### The minimum direct gaps of crystals of space group Cmmm from calculation

I ran G0W0@PBE calculations in ABINIT for 12 crystals of space group Cmmm, and the table gives their minimum direct gaps. Before these calculations, I relaxed the crystal structures with PBE. The mean atomic mass is fixed by the formula of each crystal, so it is not an output of the calculations.

```
crystal  mean atomic mass (u)  minimum direct gap (eV)
TiSiO4                   23.3                    2.707
CaMgF4                   23.4                   10.529
SiGeO4                   27.5                    4.717
ZrSiO4                   30.6                    3.103
SnSiO4                   35.1                    3.615
NbGaO4                   37.8                    2.769
HfSiO4                   45.1                    3.738
ZrSnO4                   45.7                    3.415
TaAsO4                   53.3                    2.157
ZrHfO4                   55.6                    5.140
HfSnO4                   60.2                    3.687
HfPbO4                   74.9                    1.730
```

I see no clear connection between the mean atomic mass and the minimum direct gap of these crystals. Along TiSiO4 2.707 eV, ZrSiO4 3.103 eV, HfSiO4 3.738 eV, where one element moves down its group, the minimum direct gap rises step by step.